**Films with (111) faces, calculated mean nearest-neighbour distance and density of states near the Fermi level**

For 7 films with (111) faces, the table gives the mean nearest-neighbour distance and density of states near the Fermi level, as calculated with revPBE in SIESTA.

```json
[
  {"crystal": "Au(111)", "film": "7 Å, Au at the surface", "mean nearest-neighbour distance (Å)": 2.9022, "DOS within 0.2 eV of the Fermi level (states/eV per atom)": 0.31},
  {"crystal": "HfTaIr6(111)", "film": "9 Å, Ta at the surface", "mean nearest-neighbour distance (Å)": 2.6900, "DOS within 0.2 eV of the Fermi level (states/eV per atom)": 1.02},
  {"crystal": "HfIr3(111)", "film": "9 Å, Hf at the surface", "mean nearest-neighbour distance (Å)": 2.7445, "DOS within 0.2 eV of the Fermi level (states/eV per atom)": 1.06},
  {"crystal": "ZrHfIr6(111)", "film": "9 Å, Zr at the surface", "mean nearest-neighbour distance (Å)": 2.7412, "DOS within 0.2 eV of the Fermi level (states/eV per atom)": 1.10},
  {"crystal": "HfVIr6(111)", "film": "9 Å, V at the surface", "mean nearest-neighbour distance (Å)": 2.6338, "DOS within 0.2 eV of the Fermi level (states/eV per atom)": 1.13},
  {"crystal": "AuPt2(111)", "film": "7 Å, Pt at the surface", "mean nearest-neighbour distance (Å)": 2.8988, "DOS within 0.2 eV of the Fermi level (states/eV per atom)": 1.31},
  {"crystal": "Fe2Au(111)", "film": "7 Å, Fe at the surface", "mean nearest-neighbour distance (Å)": 2.7851, "DOS within 0.2 eV of the Fermi level (states/eV per atom)": 1.37}
]
```

There is no clear relation between the mean nearest-neighbour distance and the density of states near the Fermi level of these crystals. Au(111) and AuPt2(111) have nearly the same mean nearest-neighbour distance (2.9022 Å and 2.8988 Å) but clearly different densities of states near the Fermi level: 0.31 states/eV per atom and 1.31 states/eV per atom.